Crystals of the CsCl type: elastic constant C12, lattice parameter a and maximum zone-centre phonon frequency without LO shift

Using PET-OMat-S in UPET 0.3.1, we calculated the elastic constant C12, lattice parameter a and maximum zone-centre phonon frequency without LO shift of 18 crystals of the CsCl type, and the results are listed below. The column for mean atomic mass is taken from the formula of each crystal, not from the calculations.

| crystal | C12 (GPa) | mean atomic mass (u) | a (Å) | max. phonon at Γ, no LO shift (cm⁻¹) |
|---|---|---|---|---|
| AlIr | 179.20 | 109.60 | 3.01 | 278.89 |
| CoCu | 173.88 | 61.24 | 2.83 | 265.99 |
| MnCo | 117.30 | 56.94 | 2.85 | 263.96 |
| LiHg | 13.40 | 103.77 | 3.33 | 243.58 |
| TiMo | 152.39 | 71.91 | 3.16 | 242.96 |
| LiPb | 17.38 | 107.07 | 3.57 | 241.31 |
| NbW | 172.73 | 138.37 | 3.25 | 229.13 |
| MnRh | 93.77 | 78.92 | 3.03 | 216.62 |
| TiRu | 109.23 | 74.47 | 3.08 | 214.14 |
| GaNi | 136.01 | 64.21 | 2.91 | 202.06 |
| InRu | 126.07 | 107.94 | 3.24 | 188.91 |
| ScCd | 55.54 | 78.68 | 3.55 | 165.92 |
| MnAu | 100.04 | 125.95 | 3.21 | 157.86 |
| CdAg | 69.47 | 110.14 | 3.39 | 121.59 |
| InPt | 122.17 | 154.95 | 3.32 | 116.99 |
| YHg | 50.32 | 144.75 | 3.73 | 90.30 |
| LuHg | 56.35 | 187.78 | 3.65 | 76.49 |
| BaHg | 15.36 | 168.96 | 4.22 | 63.33 |

For elastic constant C12, the extremes are AlIr (179.20 GPa), with the highest value, and LiHg (13.40 GPa), with the lowest value. Crystals with a higher elastic constant C12 tend to have a smaller lattice parameter a, though there are exceptions. Exceptions exist. For NbW, the elastic constant C12 is 172.73 GPa and the lattice parameter a 3.25 Å, for MnCo they are 117.30 GPa and 2.85 Å, so the elastic constant C12 of NbW is higher while its lattice parameter a is larger. Of the crystals listed, 4 contain mercury. Their mean elastic constant C12 is 33.86 GPa, while the others have a mean of 116.08 GPa.